The table lists the densities of 9 crystals that contain osmium, calculated with PBE in VASP. The mean atomic mass requires no calculation beyond the formula.

| crystal | structure | density (g/cm³) | mean atomic mass (u) |
|---|---|---|---|
| Ti2OsB2 | P-6m2 | 7.86 | 62 |
| Ni2Os | P6/mmm | 14.22 | 103 |
| OsO | zinc blende | 13.70 | 103 |
| Cu2Os | I4/mmm | 13.68 | 106 |
| LiOs2 | P6_3/mmc | 14.26 | 129 |
| OsTe | Fd-3m | 13.70 | 159 |
| RhOs2 | cubic Laves | 17.28 | 161 |
| HgOs | rock salt | 16.19 | 195 |
| TlOs | Fd-3m | 17.28 | 197 |

Crystals with a higher mean atomic mass mostly have a higher density as well. An exception: Cu2Os, with a higher mean atomic mass than Ni2Os (106 u against 103 u), has a density of 13.68 g/cm³, which is lower than the 14.22 g/cm³ of Ni2Os. The lower density of Cu2Os comes from the room its atoms occupy (12.84 Å³ per atom, against 11.97 Å³ for Ni2Os). Its mean atomic mass is higher, but density is mean atomic mass divided by volume per atom, and here the volume ratio is the greater.